## Results for point defects in crystals that contain tungsten: defect formation energy and gap between filled and empty levels

Below are 12 point defects in crystals that contain tungsten with their defect formation energy and gap between filled and empty levels, each calculated in SIESTA using PBEsol.

| crystal | crystal structure | defect | defect formation energy (eV) | gap between filled and empty levels (eV) |
|---|---|---|---|---|
| WO3 | ReO3 type | W vacancy, cell of 31 atoms | 18.117 | 0.000 |
| LiAlW2O8 | P2 | Al interstitial, cell of 25 atoms | -1.179 | 0.017 |
| Rb2WO4 | C2/m | O vacancy (site 2 of 3), cell of 27 atoms | 5.273 | 2.275 |
| Cr2WSi6 | C222 | Cr-on-W antisite, cell of 36 atoms | -0.260 | 0.169 |
| W2MoSi6 | C222 | Si vacancy (next to 1 Mo, 5 Si and 4 W), cell of 35 atoms | 1.457 | 0.000 |
| HfWTe3S | – | S vacancy, sheet, cell of 35 atoms | 3.359 | 0.000 |
| WTe2 | – | W-on-Te antisite, sheet, cell of 36 atoms | 4.571 | 0.000 |
| WMoO6 | P4mm | W-on-Mo antisite, cell of 32 atoms | -0.954 | 0.104 |
| WSe2 | – | Se vacancy, sheet, cell of 35 atoms | 1.996 | 1.281 |
| WMoPb2O8 | I-4 | H interstitial, cell of 25 atoms | 0.837 | 0.339 |
| W2SnSe2S4 | – | Sn-on-Se antisite (8-fold site), sheet, cell of 27 atoms | 1.890 | 0.197 |
| W3MoO12 | P4mm | Mo-on-W antisite (site 3 of 3), cell of 32 atoms | 0.967 | 0.035 |

The highest defect formation energy belongs to the W vacancy in WO3 (18.117 eV), the lowest to the Al interstitial in LiAlW2O8 (-1.179 eV). In this set, defect formation energies do not follow gaps between filled and empty levels in any clear way. The defect energies use the pure elements as the source and sink of atoms. The defects themselves are neutral.